Films with (11-20) faces: band gap and electron affinity

This table holds calculated band gap and electron affinity for 10 films with (11-20) faces. The method is PBE+rVV10L, the program VASP. These calculations use structures previously relaxed with PBEsol.

```
crystal             crystal structure                    film  band gap (eV)  electron affinity (eV)
InN(11-20)                   wurtzite                   7.1 Å          0.524                    4.87
MgSnN2(11-20)                     R3m                   6.8 Å          0.420                    4.68
SiC3(11-20)                       R3m                   5.6 Å          0.457                    4.66
BeGeAs2(11-20)                    R3m                   3.8 Å          0.892                    4.42
InAlN2(11-20)                    P3m1                   9.9 Å          1.022                    4.32
PtTeS(11-20)                     P3m1                   3.8 Å          0.659                    3.90
Pb2SeS(11-20)                    R-3m                   8.5 Å          1.145                    3.50
SrMg4PbC2O2(11-20)                  –  8 Å, Pb at the surface          0.528                    3.40
ZrSiC2(11-20)                     R3m                   8.2 Å          0.757                    3.01
Ge(11-20)                    P6_3/mmc         4.0 Å, H-capped          2.688                    2.71
```

Crystals with a larger band gap mostly have a smaller electron affinity. Compare BeGeAs2(11-20) with SrMg4PbC2O2(11-20): band gap 0.892 eV against 0.528 eV, electron affinity 4.42 eV against 3.40 eV. The band gap of BeGeAs2(11-20) is larger, and still its electron affinity is larger. The band gap is largest for Ge(11-20) and smallest for MgSnN2(11-20), at 2.688 eV and 0.420 eV. For InN(11-20), band gap 0.524 eV and electron affinity 4.87 eV, for SrMg4PbC2O2(11-20), 0.528 eV and 3.40 eV: close in band gap, clearly apart in electron affinity.